# Computed density, band gap, volume per atom and formation energy for crystals that contain mercury

For 11 crystals that contain mercury, the table gives the density, band gap, volume per atom and formation energy as calculated with r2SCAN+D3(BJ) in VASP.

\begin{tabular}{lrrrrr}
\hline
crystal & structure & density (g/cm³) & band gap (eV) & volume per atom (Å³) & formation energy (eV/atom) \\
\hline
HgSbAs & P3m1 & 8.54 & 0.00 & 25.739 & 0.05 \\
HgI & I4/mmm & 7.58 & 1.76 & 35.889 & -0.48 \\
HgI & wurtzite & 7.08 & 0.00 & 38.410 & -0.16 \\
Hg2TeO3 & Pma2 & 8.13 & 2.30 & 19.633 & -0.71 \\
Hg4Se3S & Cc & 8.36 & 1.39 & 26.586 & -0.21 \\
HgI & rock salt & 8.20 & 0.00 & 33.166 & -0.27 \\
HgO & Pnma & 11.09 & 1.37 & 16.221 & -0.41 \\
HgSnTeSe & P-6m2 & 6.04 & 0.00 & 36.124 & -0.04 \\
ZnHgSe2 & P-4m2 & 6.89 & 0.39 & 25.549 & -0.51 \\
CaHg2SnO5 & P3m1 & 8.97 & 0.00 & 13.167 & -1.20 \\
HgSiF6 & P4/mmm & 3.93 & 0.00 & 18.096 & -2.21 \\
\hline
\end{tabular}

HgI (wurtzite) has the largest volume per atom in the table (38.410 Å³), and CaHg2SnO5 has the smallest volume per atom (13.167 Å³). In general, the formation energy is higher for crystals whose volume per atom is larger. One exception is HgI (I4/mmm), whose volume per atom (35.889 Å³) is larger than that of HgSbAs (25.739 Å³) while its formation energy (-0.48 eV/atom) is lower than that of HgSbAs (0.05 eV/atom). The same holds for Hg2TeO3 and HgO: although the volume per atom of Hg2TeO3 (19.633 Å³) is larger than that of HgO (16.221 Å³), the formation energy of Hg2TeO3 (-0.71 eV/atom) is lower than that of HgO (-0.41 eV/atom). The mean volume per atom is 16.340 Å³ for the 3 crystals that contain oxygen and 29.945 Å³ for the others.